Calculated mean nearest-neighbour distance, density and formation energy for crystals that contain strontium

The following table gives calculated values of mean nearest-neighbour distance, density and formation energy for 7 crystals that contain strontium. All calculations used PBE+D3(BJ) and were run in CP2K.

```
crystal    structure  mean nearest-neighbour distance (Å)  density (g/cm³)  formation energy (eV/atom)
Sr2Al5Ga3         P2                                 2.74             4.06                       -0.31
SrInPb          Pnma                                 3.21             7.12                       -0.44
SrSnTe3     P6_3/mmc                                 3.17             5.81                       -0.50
SrSnSe3     P6_3/mmc                                 2.89             5.24                       -0.81
SrSnS3      P6_3/mmc                                 2.73             4.04                       -1.02
SrCuSnO4        I4mm                                 2.10             6.05                       -1.47
SrSnO3      P6_3/mmc                                 2.26             5.44                       -1.88
```

Of all entries, Sr2Al5Ga3 has the highest formation energy (-0.31 eV/atom) and SrSnO3 the lowest (-1.88 eV/atom). As a rule, though not without exception, a crystal with a higher formation energy also has a larger mean nearest-neighbour distance. An exception: Sr2Al5Ga3 has a higher formation energy than SrSnTe3 (-0.31 eV/atom and -0.50 eV/atom), but the mean nearest-neighbour distance of Sr2Al5Ga3, 2.74 Å, is smaller than that of SrSnTe3, 3.17 Å.